# Table of ionisation energy and minimum direct gap for films that contain tin

For 7 films that contain tin I ran RPBE calculations in VASP 6.6.1. The table shows the resulting ionisation energy and minimum direct gap. The crystal structures come from a prior PBE relaxation.

```
crystal	crystal structure	film	ionisation energy (eV)	minimum direct gap (eV)
Tl2SnCl6(111)	Fm-3m	5.9 Å	7.31	2.88
SnO2(100)	P4_2/nmc	10.8 Å	6.51	0.56
Si3GeSn2(100)	Imm2	6.2 Å, H-capped	4.54	0.95
Rb2SnF6(11-20)	P-3m1	9.3 Å	8.01	4.99
SnF2(001)	P4_12_12	15.0 Å	5.67	3.51
GeSn2C(11-20)	R3m	6.0 Å	4.25	0.39
Ge3Sn(11-20)	R3m	10.6 Å, H-capped	4.38	0.48
```

I get the largest minimum direct gap for Rb2SnF6(11-20), 4.99 eV, and the smallest minimum direct gap for GeSn2C(11-20), 0.39 eV. I see a tendency for a higher ionisation energy to come with a larger minimum direct gap, with a few entries that don't follow it. I'd point to Tl2SnCl6(111) and SnF2(001) as one exception. The ionisation energy is 7.31 eV for Tl2SnCl6(111) and 5.67 eV for SnF2(001), while the minimum direct gap is 2.88 eV for Tl2SnCl6(111) and 3.51 eV for SnF2(001), so the minimum direct gap of Tl2SnCl6(111) is smaller despite its higher ionisation energy. The mean minimum direct gap is 0.61 eV among the 3 crystals that contain germanium, against 2.98 eV among those that don't.